The band gaps given below for 11 crystals that contain antimony were obtained from revPBE calculations performed with GPAW. All calculations used structures that had been relaxed beforehand with PBEsol. The mean atomic mass listed in the table is not a calculated quantity but follows directly from the chemical formula.

| crystal | band gap (eV) | mean atomic mass (u) |
|---|---|---|
| Ga5Sb2AsP2 (Pm) | 0.281 | 72.9 |
| Al6Sb2AsP3 (Pm) | 0.753 | 47.8 |
| LuCuSbI (P3m1) | 0.205 | 121.8 |
| AlTlSb2 (P-4m2) | 0.000 | 118.7 |
| NbVSb2O10 (Pm) | 1.017 | 39.1 |
| Al4Sb2AsP (Pm) | 0.893 | 57.2 |
| TaSbO5 (I4mm) | 1.948 | 54.7 |
| RhSb2Se8 (P-1) | 0.000 | 88.9 |
| Y8BiSb3S6 (P-6m2) | 0.000 | 82.1 |
| In4SbAsP2 (P1) | 0.000 | 89.7 |
| AlBSb2 (P3m1) | 0.000 | 70.3 |

There is a general tendency for the mean atomic mass to decrease as the band gap increases. A comparison of LuCuSbI and RhSb2Se8 runs against this tendency. LuCuSbI has the larger band gap of the two (0.205 eV against 0.000 eV), while its mean atomic mass (121.8 u) is higher than that of RhSb2Se8 (88.9 u).